Calculated change in volume per atom, distance to the site's neighbours and substitution energy (method PET-OMAD-S, code UPET) are tabulated for 11 lead-doped crystals.

| crystal | crystal structure | defect | change in volume (%) | mean distance to neighbours (Å) | substitution energy (eV) |
|---|---|---|---|---|---|
| TaNbCN | P3m1 | Pb-doped, cell of 36 atoms | 2.65 | 2.4073 | 7.184 |
| Mo | bcc | Pb-doped, cell of 32 atoms | 1.33 | 2.8092 | 2.267 |
| Al8CuPt3 | Cmmm | Pb-doped, cell of 24 atoms | 3.03 | 2.6729 | 1.848 |
| InPt7 | Fm-3m | Pb-doped, cell of 32 atoms | 0.78 | 2.8307 | 1.268 |
| NaPd3O4 | Pm-3n | Pb-doped, cell of 32 atoms | 3.08 | 2.4168 | 1.115 |
| AlGaIn2Sb4 | P3m1 | Pb-doped, −2.4% biaxial strain in the (0001) plane, cell of 32 atoms | 0.52 | 2.8766 | 0.772 |
| LuInAu2 | Heusler | Pb-doped, cell of 32 atoms | 0.81 | 3.0462 | 0.518 |
| AgAu2Sn | P-6m2 | Pb-doped, cell of 32 atoms | 0.66 | 2.9138 | 0.314 |
| RbBi2 | cubic Laves | Pb-doped, cell of 24 atoms | -0.04 | 3.3519 | 0.166 |
| Cd6SnSb | P4/mmm | Pb-doped, cell of 32 atoms | 0.55 | 3.1731 | 0.162 |
| Ca3Rh4Sn13 | Pm-3n | Pb-doped, cell of 40 atoms | 0.14 | 3.3389 | 0.051 |

A higher substitution energy mostly goes with a smaller distance to the site's neighbours. The trend does not hold for Pb-doped Mo compared with Pb-doped NaPd3O4. With a substitution energy of 2.267 eV against 1.115 eV, Pb-doped Mo still has the larger distance to the site's neighbours, 2.8092 Å against 2.4168 Å. Defect energies are for neutral defects, with atoms exchanged against the pure elements.